Below, 6 point defects in crystals that contain tin are listed together with their change in volume per atom, distance to the site's neighbours and substitution energy. All values were obtained from calculations with PET-MAD-S 1.6 in UPET.

| crystal | crystal structure | defect | change in volume (%) | mean distance to neighbours (Å) | substitution energy (eV) |
|---|---|---|---|---|---|
| Si2GeSn | P-6m2 | Sb-doped, cell of 32 atoms | 0.1 | 2.624 | 0.27 |
| Si6GeSn | P-42m | Sb-doped, cell of 32 atoms | 1.4 | 2.600 | 0.57 |
| Si7Sn | Amm2 | Bi-doped, cell of 32 atoms | 0.5 | 2.617 | 0.85 |
| SnPbTe2 | P4/mmm | Se-doped, cell of 32 atoms | −0.9 | 3.139 | −0.14 |
| SnC | P6_3mc | In-doped, cell of 32 atoms | 0.4 | 2.232 | 0.88 |
| Cu2ZnSnS4 | I-42m | Ag-doped, cell of 32 atoms | 1.2 | 2.499 | 1.59 |

Values of distance to the site's neighbours extend from 2.232 Å, calculated for In-doped SnC, up to 3.139 Å, calculated for Se-doped SnPbTe2. Crystals with a larger distance to the site's neighbours tend to have a lower substitution energy. One departure is seen for Bi-doped Si7Sn, whose distance to the site's neighbours of 2.617 Å is larger than the 2.600 Å of Sb-doped Si6GeSn, while its substitution energy of 0.85 eV is higher than the 0.57 eV of Sb-doped Si6GeSn.